### Results for crystals of space group P-4m2 that contain sulfur: band gap and mean nearest-neighbour distance

The table lists the band gap and mean nearest-neighbour distance of 11 crystals of space group P-4m2 that contain sulfur, calculated with AM05 in SIESTA 5.4.2. Unlike the other columns, the mean atomic mass needs no calculation and follows from the formula.

```
crystal	mean atomic mass (u)	band gap (eV)	mean nearest-neighbour distance (Å)
Be2TeS	44	1.56	2.214
CdZnS2	60	1.60	2.406
Zn2TeS	73	1.22	2.425
Mg2SeS	40	2.90	2.511
CdHgS2	94	0.40	2.529
Cd2SeS	84	0.94	2.555
Mg2TeS	52	1.92	2.586
Hg2SeS	128	0.00	2.610
Cd2TeS	96	0.64	2.616
HgPbS2	118	0.72	2.633
Pb2SeS	131	0.52	2.879
```

Crystals with a larger band gap mostly have a lower mean atomic mass. HgPbS2 and CdHgS2 break the pattern. HgPbS2 has the larger band gap, 0.72 eV to 0.40 eV, but its mean atomic mass is higher, 118 u to 94 u.